I computed minimum direct gaps for 12 crystals that contain zinc with HSEsol, using VASP. The results are in the table. The geometries come from an earlier PBEsol relaxation. The mean atomic mass is not a calculated result. It follows from the formula.

| crystal | minimum direct gap (eV) | mean atomic mass (u) |
|---|---|---|
| ZnP2O6 (Cc) | 6.79 | 24.81 |
| Mg3ZnO4 (C2/m) | 5.50 | 25.29 |
| Mg3ZnO4 (R-3m) | 5.11 | 25.29 |
| Sc3Zn2GaO8 (R-3m) | 4.66 | 33.10 |
| La2ZnSiO6 (P4/mmm) | 4.18 | 46.73 |
| ZnAlInO4 (R3m) | 3.55 | 38.74 |
| Zn2GaIn3O8 (R-3m) | 3.02 | 48.07 |
| MgZn3Se4 (Cm) | 2.55 | 67.04 |
| Zn3CdSeS3 (P3m1) | 2.53 | 60.46 |
| SrZn2P2 (P-3m1) | 1.77 | 56.07 |
| ZnCd3Se4 (P-43m) | 1.61 | 89.81 |
| ZnCdTe2 (P3m1) | 1.54 | 108.25 |

Of all entries, ZnP2O6 has the largest minimum direct gap (6.79 eV) and ZnCdTe2 the smallest (1.54 eV). A higher mean atomic mass tends to go with a smaller minimum direct gap, though not in every case. Compare MgZn3Se4 and SrZn2P2. The mean atomic mass of MgZn3Se4 is higher (67.04 u against 56.07 u), but its minimum direct gap, 2.55 eV, is larger than that of SrZn2P2, 1.77 eV. Mean minimum direct gap: 4.69 eV for the 7 crystals that contain oxygen, 2.00 eV for the rest.